### Computed minimum direct gap and elastic constant C13 of crystals of space group I4/mmm

I calculated the minimum direct gap and elastic constant C13 of 8 crystals of space group I4/mmm with LDA, using CP2K, and collected the results in the following table.

```
crystal   minimum direct gap (eV)  C13 (GPa)
Bi2SeO2                       1.4      50.55
YSc2GaN4                      0.4     142.84
Ca4Sb2O                       1.0      28.37
Ca4P2O                        1.3      32.89
YSc2InN4                      0.5     127.82
Sc2SeO2                       2.0      47.47
Ca4Bi2O                       1.0      26.67
Ca4As2O                       1.3      30.48
```

The largest minimum direct gap in the table was found for Sc2SeO2, at 2.0 eV, while the smallest minimum direct gap was that of YSc2GaN4, at 0.4 eV. Across the table, the elastic constant C13 did not follow the minimum direct gap in any clear way.